Here we compare 15 crystals that contain oxygen. For each one the table gives the band gap, volume per atom and density. The values come from LDA calculations in GPAW 26.7.0.

| crystal | structure | band gap (eV) | volume per atom (Å³) | density (g/cm³) |
|---|---|---|---|---|
| VO2 | fluorite | 0.00 | 8.4 | 5.466 |
| HfSiO4 | Cmmm | 1.75 | 10.0 | 7.511 |
| LiTaO3 | R3c | 3.84 | 10.2 | 7.664 |
| MgGeO3 | R-3c | 2.42 | 10.5 | 4.596 |
| LaCoO3 | R-3c | 0.00 | 10.5 | 7.740 |
| Mn3Cd2O8 | C2/m | 0.35 | 10.7 | 6.165 |
| ScNbGe2O8 | I-4m2 | 3.27 | 10.9 | 5.204 |
| LuScO3 | P3m1 | 3.59 | 11.3 | 7.859 |
| HfO2 | rutile | 3.84 | 12.2 | 9.573 |
| RbNbO3 | cubic perovskite | 1.49 | 12.6 | 5.959 |
| TaPbNO2 | P4/mmm | 0.23 | 12.9 | 11.202 |
| Ba2TiPbO6 | Fm-3m | 1.85 | 13.6 | 7.639 |
| CaZnO2 | P-4m2 | 1.75 | 13.7 | 4.178 |
| MgO | P4/mmm | 1.87 | 15.4 | 2.176 |
| WO3 | Cmcm | 0.63 | 15.5 | 6.226 |

Compare the band gap with the volume per atom. No clear trend links them in this set. As a rule, LDA underestimates band gaps compared with measurement.